### Mean nearest-neighbour distance, band gap and work function for a set of films with (11-20) faces

Listed here are the mean nearest-neighbour distance, band gap and work function of 8 films with (11-20) faces, as obtained from PBEsol calculations run in Quantum ESPRESSO.

\begin{tabular}{lrrrrr}
\hline
crystal & crystal structure & film & mean nearest-neighbour distance (Å) & band gap (eV) & work function (eV) \\
\hline
ZrTiC(11-20) & R3m & 6.4 Å & 2.0792 & 0.00 & 3.04 \\
TiO(11-20) & WC type & 5.6 Å & 2.0257 & 0.00 & 3.81 \\
HfMoN2(11-20) & P-6m2 & 5.9 Å & 2.0744 & 0.00 & 3.98 \\
NiCuRu2(11-20) & R-3m & 7.8 Å & 2.4736 & 0.00 & 4.61 \\
MoP(11-20) & WC type & 9.6 Å & 2.4034 & 0.00 & 4.61 \\
TiNiSi4(11-20) & R-3m & 5.5 Å & 2.3239 & 0.00 & 4.69 \\
NiPd(11-20) & R-3m & 4.0 Å & 2.4645 & 0.00 & 4.76 \\
AgPt(11-20) & R-3m & 5.6 Å & 2.6716 & 0.00 & 4.87 \\
\hline
\end{tabular}

On the whole, a larger mean nearest-neighbour distance goes together with a larger work function in this table. The tendency does not hold for NiCuRu2(11-20) and TiNiSi4(11-20). With 2.4736 Å against 2.3239 Å, NiCuRu2(11-20) has the larger mean nearest-neighbour distance, but with 4.61 eV against 4.69 eV, its work function is smaller.